Films that contain aluminium compared by electron affinity, ionisation energy and minimum direct gap

For 10 films that contain aluminium, the electron affinity, ionisation energy and minimum direct gap given here were calculated with PBE, using CP2K 2026.2. All structures used here were previously relaxed with PBEsol.

```
crystal          crystal structure    film  electron affinity (eV)  ionisation energy (eV)  minimum direct gap (eV)
Al3Ga2Sb5(100)                  C2   9.7 Å                    4.04                    4.57                      0.5
AlGaInAs3(010)                Imm2   6.2 Å                    4.64                    4.86                      0.8
Al5Sb2P3(100)                I-4m2   8.1 Å                    4.41                    5.02                      1.0
InAlN2(11-20)                 P3m1   9.9 Å                    4.22                    5.32                      1.1
Y3AlN4(11-20)                 R-3m   6.7 Å                    1.80                    2.98                      1.2
Al2GaSb3(11-20)               P3m1   4.4 Å                    3.72                    5.04                      1.4
AlGa3As2P2(010)                 Cm   3.9 Å                    3.78                    5.58                      2.0
AlGaO3(001)                   C2/m   5.6 Å                    4.68                    6.82                      2.1
LiAlO2(001)               P4_12_12   6.3 Å                    2.58                    6.44                      3.9
TaAlO4(001)                   C2/m  18.5 Å                    2.92                    6.82                      4.0
```

Crystals with a higher ionisation energy tend, on the whole, to have a larger minimum direct gap as well. An exception is AlGaInAs3(010) compared with Y3AlN4(11-20): its ionisation energy is higher, 4.86 eV against 2.98 eV, yet its minimum direct gap, 0.8 eV, is smaller than the 1.2 eV of Y3AlN4(11-20). With 4.0 eV, TaAlO4(001) shows the largest minimum direct gap of the set, while Al3Ga2Sb5(100), with 0.5 eV, shows the smallest.